### Band gap and ionisation energy of films with (001) faces

The table below gives the band gap and ionisation energy of 11 films with (001) faces. I calculated all values with r2SCAN+rVV10 in VASP 6.6.1. The crystal structures were relaxed beforehand with a different method, r2SCAN.

```
crystal	crystal structure	film	band gap (eV)	ionisation energy (eV)
NaReO4(001)	I4_1/a	11.5 Å	3.808	8.41
CaMoO4(001)	I4_1/a	8.5 Å	3.754	7.76
MgSiO3(001)	C2/c	9.8 Å	3.728	6.47
HfSnO4(001)	P2_1/c	10.7 Å	2.997	6.99
TiGeO4(001)	P2_1/c	9.8 Å	2.403	7.13
Si(001)	diamond	5.4 Å, H-capped	2.243	5.56
TiO2(001)	rutile	7.4 Å	1.890	5.98
AgCl(001)	rock salt	10.9 Å	1.573	5.78
KHgS(001)	C2/m	7.1 Å	1.414	3.26
Sc2AlN3(001)	I4/mmm	6.5 Å	1.165	3.11
MoO2(001)	Fd-3m	8.1 Å	0.247	4.41
```

At 3.808 eV, the band gap of NaReO4(001) is the largest in the set. The smallest band gap belongs to MoO2(001), with 0.247 eV. The table shows a general trend of larger band gaps in crystals with higher ionisation energies. Compared with MgSiO3(001), TiGeO4(001) has a higher ionisation energy, 7.13 eV against 6.47 eV. Its band gap, however, is smaller: 2.403 eV for TiGeO4(001) and 3.728 eV for MgSiO3(001). Crystals that contain oxygen, of which there are 7, average 2.690 eV in band gap, while the others average 1.599 eV.